Table of band gaps for crystals of space group P3m1 that contain phosphorus

This table reports the band gaps of 9 crystals of space group P3m1 that contain phosphorus, calculated with PW91 using FLEUR. Prior to computing the properties, each structure was relaxed with PBE. Unlike the other columns, the mean atomic mass comes from the formula alone, not from the calculations.

| crystal | mean atomic mass (u) | band gap (eV) |
|---|---|---|
| GaAlP2 | 39.7 | 1.51 |
| AlSb2AsP2 | 67.9 | 0.30 |
| AlGa2AsP2 | 50.5 | 1.13 |
| K2Pb2SbP | 107.6 | 0.29 |
| Al2AsP | 40.0 | 1.73 |
| In2AsP | 83.9 | 0.00 |
| AlInSbP | 73.6 | 0.00 |
| GaInP2 | 61.6 | 0.46 |
| AlGa2As2P | 57.9 | 0.74 |

- Averaged over the 3 entries that contain indium, the band gap is 0.15 eV, whereas the remaining crystals average 0.95 eV.
- There is a general tendency for the band gap to be smaller where the mean atomic mass is higher.
- Compared with AlInSbP, K2Pb2SbP has a higher mean atomic mass (107.6 u vs. 73.6 u) and still a larger band gap (0.29 eV vs. 0.00 eV), contrary to the trend.

In general, PW91 yields band gaps smaller than the measured ones.